Films that contain gallium compared by work function and density of states near the Fermi level

Here we turn to 11 films that contain gallium. Their work function and density of states near the Fermi level, as calculated with r2SCAN in the unnamed code, are listed in the table that follows. The starting point for these calculations was a set of structures already relaxed with PBE.

<table>
<tr><th>crystal</th><th>crystal structure</th><th>film</th><th>work function (eV)</th><th>DOS within 0.2 eV of the Fermi level (states/eV per atom)</th></tr>
<tr><td>Ga3Ge2(10-11)</td><td>R-3m</td><td>7.9 Å</td><td>4.240</td><td>0.383</td></tr>
<tr><td>SrZrGa2Ag2(100)</td><td>Imm2</td><td>4.3 Å</td><td>3.298</td><td>0.905</td></tr>
<tr><td>AlGaPN(11-20)</td><td>R3m</td><td>5.2 Å</td><td>4.606</td><td>0.237</td></tr>
<tr><td>LaGa2Ni(100)</td><td>Cmmm</td><td>8.5 Å</td><td>3.777</td><td>0.883</td></tr>
<tr><td>GaFe3(111)</td><td>Cu3Au type</td><td>8.4 Å</td><td>4.706</td><td>0.692</td></tr>
<tr><td>ZrGa3(100)</td><td>I4/mmm</td><td>10.0 Å</td><td>4.100</td><td>0.364</td></tr>
<tr><td>GaHg2PtPb2(11-20)</td><td>R-3m</td><td>4.7 Å</td><td>3.902</td><td>0.516</td></tr>
<tr><td>YTaGa6(100)</td><td>I4mm</td><td>10.0 Å</td><td>4.016</td><td>0.388</td></tr>
<tr><td>La2AlGa3Ni2(100)</td><td>Cmmm</td><td>4.2 Å</td><td>3.448</td><td>0.975</td></tr>
<tr><td>GaAg2Sn(11-20)</td><td>P-6m2</td><td>4.8 Å</td><td>4.442</td><td>0.415</td></tr>
<tr><td>Ga3Pd7(010)</td><td>C2/m</td><td>6.2 Å</td><td>4.647</td><td>0.353</td></tr>
</table>

Of the crystals in the table, GaFe3(111) has the largest work function, 4.706 eV, and SrZrGa2Ag2(100) the smallest, 3.298 eV. We can see a general tendency here: where the work function is larger, the density of states near the Fermi level is mostly lower. GaFe3(111) is one case that doesn't fit. Its work function of 4.706 eV is larger than the 4.100 eV of ZrGa3(100). Its density of states near the Fermi level of 0.692 states/eV per atom is higher than the 0.364 states/eV per atom of ZrGa3(100).